## Table of ionisation energy, electron affinity and mean nearest-neighbour distance for films with (001) faces

In this exercise we look at 10 films with (001) faces. Their ionisation energy, electron affinity and mean nearest-neighbour distance were calculated with optB88-vdW, using CP2K, and are listed in the table.

\begin{tabular}{lrrrrr}
\hline
crystal & crystal structure & film & ionisation energy (eV) & electron affinity (eV) & mean nearest-neighbour distance (Å) \\
\hline
PbSe(001) & rock salt & 6.2 Å & 4.676 & 3.29 & 2.851 \\
HfO2(001) & P2\_1/c & 10.3 Å & 7.343 & 3.62 & 2.005 \\
GeO2(001) & – & 9 Å, O at the surface & 8.179 & 6.17 & 1.738 \\
Ge5S2O8(001) & – & 9 Å, S at the surface & 7.049 & 5.59 & 1.809 \\
TlBr(001) & rock salt & 13.5 Å & 5.572 & 2.94 & 3.223 \\
Ge5Se2O8(001) & – & 9 Å, Se at the surface & 6.450 & 5.33 & 1.829 \\
KVSe2(001) & C2/c & 7.8 Å & 4.298 & 4.01 & 2.557 \\
ZrTiO4(001) & P2\_12\_12 & 11.4 Å & 4.819 & 2.36 & 1.958 \\
ZnWO4(001) & P2/c & 7.4 Å & 8.021 & 5.21 & 1.843 \\
CsI3(001) & Pnma & 10.1 Å & 6.123 & 4.56 & 3.199 \\
\hline
\end{tabular}

In most cases, a crystal with a higher ionisation energy also has a larger electron affinity. TlBr(001) goes against this tendency. Its ionisation energy is higher than that of KVSe2(001) (5.572 eV against 4.298 eV), yet its electron affinity, 2.94 eV, is smaller than the 4.01 eV of KVSe2(001). Another case to look at is HfO2(001) compared with Ge5Se2O8(001). Although HfO2(001) has the higher ionisation energy of the two, at 7.343 eV against 6.450 eV, its electron affinity is smaller: 3.62 eV for HfO2(001), 5.33 eV for Ge5Se2O8(001). For the ionisation energy, the extremes are GeO2(001) at 8.179 eV and KVSe2(001) at 4.298 eV.